Each row is one of 8 crystals that contain nickel, and the columns give its Fermi velocity and net spin moment per atom as calculated with vdW-DF using SIESTA. The structures themselves were relaxed with PBEsol, not with the method used for the values.

| crystal | structure | mean Fermi velocity (×10⁵ m/s) | net moment per atom (μB) |
|---|---|---|---|
| MnInNiAu | F-43m | 5.751 | 1.00 |
| FeNi | P4/mmm | 4.713 | 1.60 |
| FeCoNiPt | Pmmm | 3.717 | 1.38 |
| CoNi2 | CdI2 type | 3.117 | 0.98 |
| FeNi3 | R-3m | 2.788 | 1.07 |
| Ni3Pd | R-3m | 2.583 | 0.56 |
| Fe3Ni | Cu3Au type | 2.555 | 1.72 |
| MnNi3 | Cu3Au type | 2.355 | 1.16 |

Among these crystals, MnNi3 has the lowest Fermi velocity (2.355 ×10⁵ m/s) and MnInNiAu the highest (5.751 ×10⁵ m/s). Compare the net spin moment per atom and Fermi velocity columns: no clear pattern links them.